**Crystals that contain nickel: Fermi velocity and maximum atomic spin moment**

Below, 15 crystals that contain nickel are listed together with their Fermi velocity and maximum atomic spin moment. All values were obtained from calculations with vdW-DF-C09 in SIESTA 5.4.2.

```
crystal               mean Fermi velocity (×10⁵ m/s)  max. spin moment of an atom (μB)
ZnNiPt2 (P4/mmm)                                 3.3                             0.246
Ni2Pt (Immm)                                     2.7                             0.668
NiPt (R-3m)                                      3.2                             0.720
NiPt3 (Cu3Au type)                               3.0                             0.726
NiPt (WC type)                                   2.4                             0.798
Co2NiCu (Pmm2)                                   2.5                             1.583
Co2NiAg (Pmm2)                                   2.3                             1.657
Co2NiIr (Pmm2)                                   2.5                             1.745
Co2NiRh (Pmm2)                                   2.6                             1.762
Co2NiPd (Pmm2)                                   2.8                             1.765
FeCoNiPt (Pmm2)                                  2.8                             2.717
Fe2Ni (antifluorite)                             2.6                             2.789
FeNi3 (Cu3Au type)                               3.0                             2.863
FeNiPd2 (P2/m)                                   3.0                             2.986
MnAlNi2 (Heusler)                                4.2                             3.137
```

The Fermi velocity shows no clear dependence on the maximum atomic spin moment among these crystals. A mean maximum atomic spin moment of 2.839 μB is found for the 4 crystals that contain iron. The others average 1.346 μB. The maximum atomic spin moment ranges from 0.246 μB for ZnNiPt2 to 3.137 μB for MnAlNi2.